Crystals that contain tin: transverse speed of sound and Young's modulus

Calculations with PET-OMAD-S in UPET 0.3.1 gave the transverse speed of sound and Young's modulus of 11 crystals that contain tin, which are collected in the table.

| crystal | transverse speed of sound (km/s) | Young's modulus (GPa) |
|---|---|---|
| Cd2SiSnAs4 (Aem2) | 2.126 | 63.8 |
| InCuSn (P4mm) | 0.770 | 13.9 |
| WSnO4 (Cmmm) | 3.421 | 254.1 |
| GeSn4C3 (Amm2) | 2.823 | 131.4 |
| SnPb3Te4 (Pm-3m) | 1.629 | 54.2 |
| Si7Sn (P3m1) | 3.636 | 103.0 |
| CuAg4AuSn6 (R-3) | 1.386 | 47.8 |
| MgNi2Sn (Heusler) | 2.535 | 129.8 |
| HfSnO4 (I4_1md) | 3.017 | 197.2 |
| Li4Cd2GeSnS8 (Pm) | 2.161 | 41.6 |
| Zr3SnO8 (R-3) | 3.735 | 231.9 |

The data show that a higher transverse speed of sound is usually found alongside a higher Young's modulus. Compared with Si7Sn, GeSn4C3 has a higher Young's modulus, 131.4 GPa against 103.0 GPa. Its transverse speed of sound, however, is lower: 2.823 km/s against 3.636 km/s. The highest Young's modulus in the table is that of WSnO4, at 254.1 GPa, and the lowest is that of InCuSn, at 13.9 GPa. A mean Young's modulus of 227.7 GPa is found for the 3 crystals that contain oxygen, and one of 73.2 GPa for the others.